**Shear modulus and longitudinal speed of sound for a set of crystals of space group P31m**

The table lists the shear modulus and longitudinal speed of sound of 15 crystals of space group P31m, as calculated with PET-OMAD-S in UPET.

```
crystal      shear modulus (GPa)  longitudinal speed of sound (km/s)
ZnHg5Te6                    13.5                                 2.8
LiAl3Ag2Te6                 13.3                                 3.4
GaIn5As6                    25.5                                 4.0
Sr3Zn6SbAs5                 30.8                                 4.2
Be5CdTe6                    30.1                                 4.2
PdSiGe                      37.9                                 4.7
AlGa2Ag3S6                  26.4                                 4.8
GaIn5P6                     31.5                                 4.8
Ga6As5N                     40.6                                 4.9
Zn6TeS5                     31.2                                 4.9
Al2GaAg3S6                  31.0                                 5.0
AlGa2In3P6                  34.5                                 5.2
GaIn5N6                     57.5                                 5.6
Al6AsP2N3                   46.0                                 7.5
Al5BN6                     135.2                                10.9
```

A general tendency is observed for the longitudinal speed of sound and the shear modulus to rise together. The tendency is not followed by Al2GaAg3S6 and PdSiGe. Although the longitudinal speed of sound of Al2GaAg3S6 is higher (5.0 km/s against 4.7 km/s), its shear modulus is lower than that of PdSiGe (31.0 GPa against 37.9 GPa). The 4 crystals that contain nitrogen have a mean shear modulus of 69.8 GPa, against 27.8 GPa for the remaining ones. The highest shear modulus in the table is found for Al5BN6 (135.2 GPa), the lowest for LiAl3Ag2Te6 (13.3 GPa). The shear modulus decreases at every step of the series GaIn5N6 57.5 GPa, GaIn5P6 31.5 GPa, GaIn5As6 25.5 GPa, in which a single element moves down its group. Calculations of this kind do not show whether all of these crystals can be made, and some of them exist only on paper.